In this section we compare 8 crystals of space group R-3m. With PET-OMAD-S in UPET 0.3.1, we calculate their longitudinal speed of sound, Young's modulus, Poisson's ratio and Debye temperature, which the table lists.

```
crystal,longitudinal speed of sound (km/s),Young's modulus (GPa),Poisson's ratio,elastic Debye temperature (K)
SnN3,4.9,103.91,0.32,380
Ga4C3,6.5,221.17,0.24,549
HfTiGe2,4.6,136.63,0.30,314
CaZrBi2,3.3,65.86,0.30,194
Hf2SiC,4.9,199.38,0.29,358
ZrHf4C5,6.1,381.60,0.22,523
Nb2MoB6,8.3,427.37,0.22,785
Li,5.8,12.81,0.33,356
```

As a rule, the table shows a lower Young's modulus for crystals whose Poisson's ratio is higher. The trend breaks for SnN3 and CaZrBi2. Although the Poisson's ratio of SnN3 is higher (0.32, compared with 0.30 for CaZrBi2), the Young's modulus of SnN3 is higher (103.91 GPa, compared with 65.86 GPa).